Calculated minimum optical phonon frequency and mean nearest-neighbour distance of crystals of space group P-62m

Calculations with PBEsol in Quantum ESPRESSO provide the minimum optical phonon frequency and mean nearest-neighbour distance of 11 crystals of space group P-62m, which are set out in the table below.

```
crystal  min. optical phonon at Γ (cm⁻¹)  mean nearest-neighbour distance (Å)
K5AgTe3                               21                                3.122
Al2Pd                                 30                                2.596
K5AgS3                                31                                2.852
CsO                                   40                                2.177
KSe                                   42                                2.851
BaCl2                                 42                                3.113
Mg2SnF6                               49                                2.058
BaNaP                                 68                                3.092
KO                                   108                                2.068
NaCaP                                130                                2.883
CaLiP                                150                                2.735
```

Of all the crystals listed, CaLiP shows the highest minimum optical phonon frequency (150 cm⁻¹), while the lowest minimum optical phonon frequency belongs to K5AgTe3 (21 cm⁻¹). For the crystals considered here, knowing the mean nearest-neighbour distance says little about the minimum optical phonon frequency, as no consistent relation between them can be seen. Taken as a group, the 3 crystals that contain phosphorus show a mean minimum optical phonon frequency of 116 cm⁻¹, compared with 45 cm⁻¹ for the others. Mg2SnF6 and KO share almost the same mean nearest-neighbour distance (2.058 Å as against 2.068 Å), and yet the minimum optical phonon frequency of Mg2SnF6, 49 cm⁻¹, stands clearly apart from the 108 cm⁻¹ of KO.